Calculated Poisson's ratio, volume per atom and shear modulus for crystals that contain zirconium

None of the values in this table are measured. The Poisson's ratio, volume per atom and shear modulus of these 11 crystals that contain zirconium come from MACE-MPA-0+D3(BJ) calculations carried out in MACE.

```
crystal,structure,Poisson's ratio,volume per atom (Å³),shear modulus (GPa)
ZrHfCl8,P-1,0.271,28.1,7.31
ZrCdAu6S6,R3,0.317,23.2,13.13
Zr2Hf3Se7S3,P3m1,0.200,23.5,24.22
ZrHfSn2S8,C2/m,0.293,22.9,25.32
ZrHfTi2Se8,Pm,0.310,21.2,30.97
ZrIN,Pmmn,0.280,23.8,31.97
ZrGeO4,I-4m2,0.358,12.8,53.58
Zr3Ge3N8,Imm2,0.331,12.1,63.13
Ba2Zr3HfSn2O12,Cm,0.296,15.0,67.50
ZrZnAl2N4,Pm,0.318,12.0,70.55
BaSrZr2O6,Cmcm,0.277,14.7,78.96
```

Of all the crystals listed, ZrGeO4 has the highest Poisson's ratio (0.358) and Zr2Hf3Se7S3 the lowest (0.200). Here volume per atom and Poisson's ratio tend to go in opposite directions: where the volume per atom is larger, the Poisson's ratio is mostly lower. The tendency does not hold everywhere. Take ZrCdAu6S6 and BaSrZr2O6: ZrCdAu6S6 has the larger volume per atom, 23.2 Å³ against 14.7 Å³, but its Poisson's ratio of 0.317 is higher than the 0.277 of BaSrZr2O6.